Listed below are the net spin moment per atom and mean nearest-neighbour distance of 8 crystals of space group P-4m2, as calculated with PBEsol using GPAW 26.7.0.

```json
[
  {"crystal": "Co2Ni3Cu3", "net moment per atom (μB)": 0.6, "mean nearest-neighbour distance (Å)": 2.466},
  {"crystal": "Ca2FeMoSi2", "net moment per atom (μB)": 0.4, "mean nearest-neighbour distance (Å)": 2.643},
  {"crystal": "TaVO4", "net moment per atom (μB)": 0.3, "mean nearest-neighbour distance (Å)": 1.991},
  {"crystal": "RbCrCuN2", "net moment per atom (μB)": 0.4, "mean nearest-neighbour distance (Å)": 2.153},
  {"crystal": "ZnCuO2", "net moment per atom (μB)": 0.2, "mean nearest-neighbour distance (Å)": 1.956},
  {"crystal": "Mg2Co3Pt3C2", "net moment per atom (μB)": 0.3, "mean nearest-neighbour distance (Å)": 2.121},
  {"crystal": "MnFe2Co2Ni7", "net moment per atom (μB)": 1.3, "mean nearest-neighbour distance (Å)": 2.452},
  {"crystal": "Fe2Co2Ni7Cu", "net moment per atom (μB)": 1.0, "mean nearest-neighbour distance (Å)": 2.440}
]
```

The largest mean nearest-neighbour distance in the table is found for Ca2FeMoSi2, at 2.643 Å, and the smallest for ZnCuO2, at 1.956 Å. In general, a larger mean nearest-neighbour distance is accompanied by a larger net spin moment per atom.

This trend is not followed by Ca2FeMoSi2 and Fe2Co2Ni7Cu. For Ca2FeMoSi2, the mean nearest-neighbour distance is 2.643 Å and the net spin moment per atom is 0.4 μB, while for Fe2Co2Ni7Cu they are 2.440 Å and 1.0 μB. Thus the mean nearest-neighbour distance of Ca2FeMoSi2 is larger, but its net spin moment per atom is smaller. The mean nearest-neighbour distance of Co2Ni3Cu3 is 2.466 Å, close to the 2.452 Å of MnFe2Co2Ni7, whereas the net spin moment per atom is 0.6 μB for Co2Ni3Cu3 and 1.3 μB for MnFe2Co2Ni7.